### Crystals that contain phosphorus and their calculated elastic constant C33 and maximum zone-centre phonon frequency without LO shift

For 11 crystals that contain phosphorus, the elastic constant C33 and maximum zone-centre phonon frequency without LO shift given here were obtained from PET-OMat-S calculations carried out with UPET 0.3.1.

```
crystal	structure	C33 (GPa)	max. phonon at Γ, no LO shift (cm⁻¹)
In3AsP2	I-4m2	78.9	301.90
Ga3In2As4P	R3m	114.6	312.58
Ti2AlPt2P	R3m	236.4	319.53
CaGeP2	P3m1	111.2	406.29
La2ZnP2Te	P-6m2	82.7	422.97
Ni2PCl	P-4m2	205.1	479.18
Zn2SnAsP	P4mm	68.2	216.90
MnCrSbP	P3m1	104.8	315.13
TaNbP2	P4/mmm	382.8	338.70
CrNiP2	P-3m1	283.3	353.55
Au3PS3	R3c	37.1	417.34
```

Of all the crystals in the table, TaNbP2 shows the highest elastic constant C33 (382.8 GPa) and Au3PS3 the lowest (37.1 GPa). The maximum zone-centre phonon frequency without LO shift and the elastic constant C33 show no clear relation to each other in this table. A mean elastic constant C33 of 87.2 GPa is found for the 3 crystals that contain arsenic, against 180.4 GPa for all other entries.